Formation energy, volume per atom and density of crystals that contain niobium

The table lists 15 crystals that contain niobium with their formation energy, volume per atom and density. All values were calculated with LDA in Quantum ESPRESSO. A calculated result does not mean the crystal can be made. Some of the crystals here are known only on paper.

```
crystal     structure  formation energy (eV/atom)  volume per atom (Å³)  density (g/cm³)
Sr2ScNbO6        Amm2                     -3.4665                 12.84            5.290
BaNaZrNbO6      F-43m                     -3.2421                 13.25            5.519
NbAlO4           Cmmm                     -3.1642                 10.01            5.083
KNbO3             R3m                     -2.8998                 12.40            4.820
Ta2NbRuO8        Cmm2                     -2.7259                 11.06            8.559
LiNbFeO4         Imma                     -2.3070                 10.69            4.874
Nb4CN3             Cm                     -1.2665                 10.60            8.333
KNbSe3            R3m                     -0.7881                 25.51            4.803
NbSi             Cmcm                     -0.6332                 14.85            6.766
ZrNbSi2          Pmmm                     -0.4882                 16.14            6.179
Nb3Ir           Pm-3n                     -0.4188                 16.38           11.934
Nb3V3As2          R32                     -0.4119                 14.35            8.408
NbAlCo2        P4/mmm                     -0.3959                 12.09            8.164
Nb6IrSn          Pm-3                     -0.2862                 17.03           10.584
ZrHfNb2W2        Pmma                     -0.0457                 18.24           12.488
```

Of all crystals here, ZrHfNb2W2 has the highest density. Its value is 12.488 g/cm³. The lowest density belongs to KNbSe3, with 4.803 g/cm³. As a rule, the density is higher where the formation energy is higher. The rule does not always hold. BaNaZrNbO6 and KNbSe3 are a counterexample. With -0.7881 eV/atom against -3.2421 eV/atom, KNbSe3 has the higher formation energy. But its density is lower: 4.803 g/cm³, against 5.519 g/cm³ for BaNaZrNbO6. Nb3Ir and Nb3V3As2 have nearly the same formation energy: -0.4188 eV/atom and -0.4119 eV/atom. Their density differs clearly, 11.934 g/cm³ against 8.408 g/cm³. The mean density is 5.691 g/cm³ for the 6 crystals that contain oxygen, and 8.629 g/cm³ for the rest.